### Comparison of outward shift of the neighbours and maximum shift of a host atom across point defects in crystals that contain cobalt

This page collects the outward shift of the neighbours and maximum shift of a host atom of 13 point defects in crystals that contain cobalt, as calculated with PET-OMAD-S in UPET.

| crystal | crystal structure | defect | mean outward shift of neighbours (Å) | max. shift of a host atom (Å) |
|---|---|---|---|---|
| TiCoNiSi6 | P3m1 | Si vacancy (next to 3 Co, 1 Ni and 6 Si), cell of 35 atoms | −0.01 | 0.073 |
| AlCoMo2 | F-43m | Mo vacancy (next to 4 Co and 4 Mo), cell of 31 atoms | −0.05 | 0.210 |
| Zr2TaCo2Si3 | Cmc2_1 | Si vacancy (site 3 of 3), cell of 47 atoms | −0.02 | 0.176 |
| TiCo2NiSi5 | Imm2 | Si vacancy (next to 3 Co, 1 Ni and 6 Si), cell of 35 atoms | −0.02 | 0.155 |
| Ti2Al3Co3 | P-4m2 | Ti vacancy (next to 8 Al and 4 Co), cell of 31 atoms | −0.06 | 0.224 |
| Al4Co2CuRu | I4/mmm | Ru vacancy, cell of 31 atoms | 0.00 | 0.034 |
| CoNiSi4 | R-3m | Si-on-Ni antisite, cell of 24 atoms | 0.09 | 0.097 |
| Co2NiSi6 | P-3m1 | Co vacancy, cell of 35 atoms | −0.06 | 0.184 |
| CoSi2 | fluorite | Si vacancy, cell of 23 atoms | 0.00 | 0.008 |
| TiAlCoRh | P4mm | Al vacancy, cell of 31 atoms | −0.01 | 0.179 |
| NbCo2SbS2 | Pmn2_1 | S vacancy (next to 3 Co and 1 Nb), cell of 23 atoms | −0.02 | 0.150 |
| CoPtO2 | R-3m | Co vacancy, cell of 27 atoms | 0.08 | 0.083 |
| TiCoSi | P-62m | Co-on-Ti antisite, cell of 27 atoms | −0.03 | 0.132 |

Of all the entries, the Ti vacancy in Ti2Al3Co3 comes out with the largest maximum shift of a host atom (0.224 Å) and the Si vacancy in CoSi2 with the smallest maximum shift of a host atom (0.008 Å). On the whole, crystals with a larger maximum shift of a host atom have a smaller outward shift of the neighbours, though the trend is not strict. This does not hold for the Al vacancy in TiAlCoRh and the Co-on-Ti antisite in TiCoSi. The maximum shift of a host atom of the Al vacancy in TiAlCoRh is larger (0.179 Å against 0.132 Å), but its outward shift of the neighbours of −0.01 Å is larger than the −0.03 Å of the Co-on-Ti antisite in TiCoSi. Another counter-example: although the Si-on-Ni antisite in CoNiSi4 has a larger maximum shift of a host atom than the Ru vacancy in Al4Co2CuRu (0.097 Å and 0.034 Å respectively), its outward shift of the neighbours is larger, at 0.09 Å compared with 0.00 Å.